This table holds the band gap and formation energy of 8 crystals that contain oxygen, calculated with PBEsol in GPAW 26.7.0. I did not calculate the mean atomic mass. It is fixed by the formula of each crystal.

```
crystal	structure	band gap (eV)	mean atomic mass (u)	formation energy (eV/atom)
Sr2CoCuO6	P4/mmm	0.00	39.37	-1.5875
SrHfO3	Pnma	4.18	62.82	-3.4158
BaMnO3	P6_3/mmc	0.00	48.05	-2.2829
SrCrO4	P2_1/c	2.74	33.94	-2.4188
AgAsO2	C2	2.26	53.70	-0.7760
LaAlO3	P-3m1	2.03	42.78	-2.7261
Mg2HfTiO6	Pmm2	2.62	37.10	-2.8099
HfSiO4	P2_1	4.90	45.10	-2.9846
```

Taking only the 3 crystals that contain hafnium, I get a mean band gap of 3.90 eV, against 1.41 eV for all other entries. Sorting by band gap roughly reverses the order by formation energy, since larger band gaps tend to come with lower formation energies. AgAsO2 and BaMnO3 go against this. AgAsO2 has the larger band gap of the two, 2.26 eV compared with 0.00 eV, but its formation energy, -0.7760 eV/atom, is higher than the -2.2829 eV/atom of BaMnO3. PBEsol usually underestimates band gaps compared with measurement.